For 7 bromine-doped crystals that contain oxygen, the maximum gap near the Fermi level, change in volume per atom and distance to the site's neighbours were calculated in the unnamed plane-wave code with HSE06. The results are tabulated here.

```json
[
  {"crystal": "LiH3C3N3ClO3", "crystal structure": "R3m", "defect": "Br-doped, cell of 56 atoms", "max. gap near the Fermi level (eV)": 5.986, "change in volume (%)": 2.5, "mean distance to neighbours (Å)": 2.190},
  {"crystal": "Ba5Ta4O15", "crystal structure": "P-3m1", "defect": "Br-doped, cell of 24 atoms", "max. gap near the Fermi level (eV)": 3.974, "change in volume (%)": 7.7, "mean distance to neighbours (Å)": 2.573},
  {"crystal": "SiO2", "crystal structure": "I-42d", "defect": "Br-doped, cell of 24 atoms", "max. gap near the Fermi level (eV)": 3.745, "change in volume (%)": 7.3, "mean distance to neighbours (Å)": 2.406},
  {"crystal": "HfO2", "crystal structure": "P2_1/c", "defect": "Br-doped, cell of 24 atoms", "max. gap near the Fermi level (eV)": 3.715, "change in volume (%)": 4.7, "mean distance to neighbours (Å)": 2.554},
  {"crystal": "BaTiO3", "crystal structure": "R3m", "defect": "Br-doped, cell of 35 atoms", "max. gap near the Fermi level (eV)": 3.590, "change in volume (%)": 5.8, "mean distance to neighbours (Å)": 2.488},
  {"crystal": "GeO2", "crystal structure": "P4_12_12", "defect": "Br-doped, cell of 24 atoms", "max. gap near the Fermi level (eV)": 2.143, "change in volume (%)": 15.1, "mean distance to neighbours (Å)": 2.703},
  {"crystal": "HfNb3O6", "crystal structure": "R-3", "defect": "Br-doped, cell of 40 atoms", "max. gap near the Fermi level (eV)": 0.934, "change in volume (%)": 2.2, "mean distance to neighbours (Å)": 2.639}
]
```

In most cases, the maximum gap near the Fermi level is smaller where the distance to the site's neighbours is larger. Br-doped Ba5Ta4O15 runs against this: its distance to the site's neighbours is larger than that of Br-doped BaTiO3 (2.573 Å against 2.488 Å), yet its maximum gap near the Fermi level is larger (3.974 eV against 3.590 eV). Of all entries, Br-doped LiH3C3N3ClO3 shows the largest maximum gap near the Fermi level (5.986 eV) and Br-doped HfNb3O6 the smallest maximum gap near the Fermi level (0.934 eV).